### Calculated mean nearest-neighbour distance, elastic constant C33 and bulk modulus of crystals that contain scandium

We calculated the mean nearest-neighbour distance, elastic constant C33 and bulk modulus of 8 crystals that contain scandium with r2SCAN, running the unnamed code, and the values are set out in the table below.

| crystal | mean nearest-neighbour distance (Å) | C33 (GPa) | bulk modulus (GPa) |
|---|---|---|---|
| ScAl2InN4 (P4/mmm) | 2.146 | 370.18 | 227 |
| Sc3AlN4 (P4/mmm) | 2.119 | 416.82 | 218 |
| ScGa3O6 (R3) | 1.940 | 326.21 | 216 |
| Sc2InN3 (P4/mmm) | 2.249 | 338.80 | 203 |
| MgSc2HfO6 (R3) | 2.048 | 258.39 | 175 |
| Y2ScAlO6 (P-6m2) | 2.011 | 261.47 | 174 |
| ScAlBi2O6 (P-6m2) | 2.046 | 236.46 | 160 |
| Li2ScInO4 (I-4m2) | 2.128 | 94.20 | 114 |

Of all the crystals listed, ScAl2InN4 had the highest bulk modulus and Li2ScInO4 the lowest. The elastic constant C33 and the bulk modulus went largely together: a higher elastic constant C33 usually came with a higher bulk modulus. This did not hold for Sc3AlN4 and ScAl2InN4. The elastic constant C33 of Sc3AlN4 was higher (416.82 GPa against 370.18 GPa), while its bulk modulus was lower (218 GPa against 227 GPa). Averaged over the 5 crystals that contain oxygen, the bulk modulus came to 168 GPa, against 216 GPa for the remaining crystals.